The maximum atomic spin moment and maximum gap near the Fermi level of point defects in crystals that contain silicon from calculation

For each of 7 point defects in crystals that contain silicon, we calculated the maximum atomic spin moment and maximum gap near the Fermi level with r2SCANh, using VASP 6.6.1, and the results are collected in the table below. The structures themselves come from an earlier relaxation with r2SCAN, not from the method used for the properties.

```
crystal     crystal structure                                      defect  max. spin moment of an atom (μB)  max. gap near the Fermi level (eV)
BaTiSi3O9               P-6c2            H interstitial, cell of 29 atoms                               0.8                                3.75
MgZnSiO4                   Cm                  Ga-doped, cell of 28 atoms                               0.7                                2.03
Si3Ge3N8                   P3  Ge vacancy (site 1 of 2), cell of 27 atoms                               0.7                                2.08
SiGe3Sn2N8                R3m  Sn vacancy (6-fold site), cell of 27 atoms                               0.5                                0.34
Si5SnN8                    Pm                  In-doped, cell of 28 atoms                               0.5                                2.78
Si2GeN4                   R3m                   C-doped, cell of 28 atoms                               0.4                                1.81
In2Si2O7                 C2/m                  Zn-doped, cell of 33 atoms                               0.2                                4.09
```

In this table the maximum atomic spin moment and the maximum gap near the Fermi level show no clear relation to each other. The 3 crystals that contain germanium have a mean maximum gap near the Fermi level of 1.41 eV, while the rest average 3.16 eV.